Worked example: band gaps of crystals of two elements

This exercise uses 10 crystals of two elements. Their band gaps come from calculations with rSCAN in VASP 6.6.1. Structure relaxation was done earlier, with r2SCAN+D3(BJ). Note the mean atomic mass column. It is taken from the formula, not from the calculations.

```
crystal,structure,mean atomic mass (u),band gap (eV)
HO,P4_12_12,9,4.9
TeCl4,I4_1/amd,54,3.3
HSe,P4_12_12,40,2.7
HgBr,I4/mmm,140,2.2
Te2C,Pbcn,89,1.0
GeC,P6_3/mmc,42,0.7
HgBr,rock salt,140,0.0
HgBr,wurtzite,140,0.0
NiSe2,CdI2 type,72,0.0
Ba2P,R-3m,102,0.0
```

Crystals with a higher mean atomic mass mostly have a smaller band gap. The trend fails for HgBr (I4/mmm) and NiSe2. Their mean atomic mass values are 140 u and 72 u. Their band gap values are 2.2 eV and 0.0 eV. The band gap of HgBr (I4/mmm) is larger, although its mean atomic mass is higher.